Here are band gap, density and mean nearest-neighbour distance for 17 crystals that contain aluminium. None of these are measured. They were calculated with PBEsol+D3(BJ) in Quantum ESPRESSO. The mean atomic mass does not depend on the method. It follows from the formula.

```
crystal            band gap (eV)  density (g/cm³)  mean atomic mass (u)  mean nearest-neighbour distance (Å)
AlN (wurtzite)              4.22             3.30                  20.5                               1.8817
AlBN2 (P3m1)                4.00             3.37                  16.5                               1.6348
LaAlO3 (R-3c)               3.92             6.70                  42.8                               2.0061
GaAlN2 (P-4m2)              2.89             4.82                  31.2                               1.8986
AlBN2 (P-6m2)               2.17             2.35                  16.5                               1.6521
GaAlP2 (P-4m2)              1.41             3.33                  39.7                               2.3414
AlP (zinc blende)           1.40             2.41                  29.0                               2.3489
GaAlP2 (P3m1)               1.39             3.33                  39.7                               2.3386
AlInP2 (P3m1)               1.34             3.82                  50.9                               2.3899
Al4As3P (Pmm2)              1.14             3.48                  45.5                               2.3953
AlInAsP (Pmm2)              1.02             4.41                  61.9                               2.4270
GaAlSb2 (P-4m2)             0.48             5.06                  85.1                               2.6256
Al4SeCN2 (I-42m)            0.31             3.66                  28.4                               1.9848
AlBP2 (P3m1)                0.21             2.69                  24.9                               2.0650
AlPN2 (P-6m2)               0.00             3.02                  21.5                               1.8062
Al2InP2N (P3m1)             0.00             3.77                  40.8                               2.2267
Al2BP2N (P3m1)              0.00             2.84                  23.5                               1.9367
```

GaAlSb2 has the largest mean nearest-neighbour distance, at 2.6256 Å. AlBN2 (P3m1) has the smallest, at 1.6348 Å. Crystals with a larger mean nearest-neighbour distance mostly have a higher mean atomic mass as well. Compare AlP with LaAlO3. AlP has the larger mean nearest-neighbour distance: 2.3489 Å against 2.0061 Å. Its mean atomic mass is lower, though: 29.0 u against 42.8 u.